A table of vanadium-doped crystals that contain carbon with density of states near the Fermi level, distance to the site's neighbours and change in volume per atom

So we have 9 vanadium-doped crystals that contain carbon. For each, the table shows the density of states near the Fermi level, distance to the site's neighbours and change in volume per atom, calculated with r2SCAN. The code was the unnamed code.

```
crystal,crystal structure,defect,DOS within 0.4 eV of the Fermi level (states/eV per atom),mean distance to neighbours (Å),change in volume (%)
WSi4C5,R3m,"V-doped, cell of 40 atoms",0.20,1.963,-0.51
Ti3AlC2,P6_3/mmc,"V-doped, cell of 48 atoms",0.30,1.999,-0.68
GaMo2C,P6_3/mmc,"V-doped, cell of 32 atoms",0.56,2.022,-0.72
Ti2AlC,P6_3/mmc,"V-doped, cell of 32 atoms",0.37,2.030,-1.00
TaNbC2,C2/m,"V-doped, cell of 32 atoms",0.34,2.204,-1.00
HfTa2C3,Immm,"V-doped, cell of 30 atoms",0.29,2.228,-0.93
ZrTa2C3,P-3m1,"V-doped, cell of 24 atoms",0.33,2.244,-2.38
ZrHf3C4,Pmmm,"V-doped, cell of 32 atoms",0.17,2.244,-2.00
Zr3HfC4,Pm-3m,"V-doped, cell of 32 atoms",0.17,2.250,-1.98
```

For the distance to the site's neighbours, the two ends are V-doped Zr3HfC4 at 2.250 Å and V-doped WSi4C5 at 1.963 Å. The change in volume per atom and the distance to the site's neighbours mostly pull in opposite directions. The crystals with the larger change in volume per atom tend to have the smaller distance to the site's neighbours.

But look at V-doped HfTa2C3 and V-doped Ti2AlC. V-doped HfTa2C3 has the larger change in volume per atom, -0.93 % against -1.00 %. Yet its distance to the site's neighbours is larger: 2.228 Å against 2.030 Å. There are 3 crystals here that contain zirconium. On average their distance to the site's neighbours is 2.246 Å, against 2.074 Å for the remaining ones.